**Density of states near the Fermi level, Young's modulus and Poisson's ratio for crystals of two elements**

The table lists density of states near the Fermi level, Young's modulus and Poisson's ratio for 6 crystals of two elements, calculated with PBE in SIESTA 5.4.2.

```
crystal	DOS within 0.2 eV of the Fermi level (states/eV per atom)	Young's modulus (GPa)	Poisson's ratio
Ti3Ag (Cu3Au type)	1.8	58.1	0.42
GaAs (rock salt)	0.6	69.3	0.34
Ir3Si (Cu3Au type)	1.0	346.6	0.31
HfN (rock salt)	0.3	388.4	0.26
ScN (NiAs type)	0.1	266.4	0.26
TaIr3 (Cu3Au type)	0.4	510.4	0.24
```

The table shows a tendency toward a lower Poisson's ratio in crystals with a higher Young's modulus. Against the tendency: Young's modulus 346.6 GPa for Ir3Si and 266.4 GPa for ScN, Poisson's ratio 0.31 and 0.26. The Poisson's ratio of Ir3Si is thus higher despite its higher Young's modulus. The highest Poisson's ratio belongs to Ti3Ag, at 0.42. The lowest belongs to TaIr3, at 0.24.